## Calculated minimum direct gap and mean nearest-neighbour distance of crystals of space group P3m1

This page collects calculated minimum direct gap and mean nearest-neighbour distance for 9 crystals of space group P3m1. The calculations used rev-vdW-DF2 as implemented in VASP. The mean atomic mass is not a calculated result. It follows from the formula.

```
crystal    minimum direct gap (eV)  mean atomic mass (u)  mean nearest-neighbour distance (Å)
SiPbP2                        0.77                  74.3                                2.364
W2TeSeS2                      1.32                 106.4                                2.499
AgBiS2                        1.55                  95.2                                2.558
Hf3Se2S4                      1.30                  91.3                                2.572
AlGe2BiS5                     0.75                  60.2                                2.608
ScInSe3                       0.85                  79.3                                2.616
GaGe2BiS5                     0.57                  64.9                                2.626
InGe2BiS5                     0.74                  69.9                                2.672
InBiS2                        1.66                  97.0                                2.688
```

- There is a general tendency for the mean atomic mass to be higher in crystals where the minimum direct gap is larger.
- The tendency does not hold for AgBiS2 and W2TeSeS2. With a minimum direct gap of 1.55 eV against 1.32 eV, AgBiS2 still has a mean atomic mass of 95.2 u, which is lower than the 106.4 u of W2TeSeS2.
- Across the table the minimum direct gap ranges from 0.57 eV for GaGe2BiS5 to 1.66 eV for InBiS2.
- Averaged over the 3 crystals that contain germanium, the minimum direct gap is 0.69 eV. For the rest it is 1.24 eV.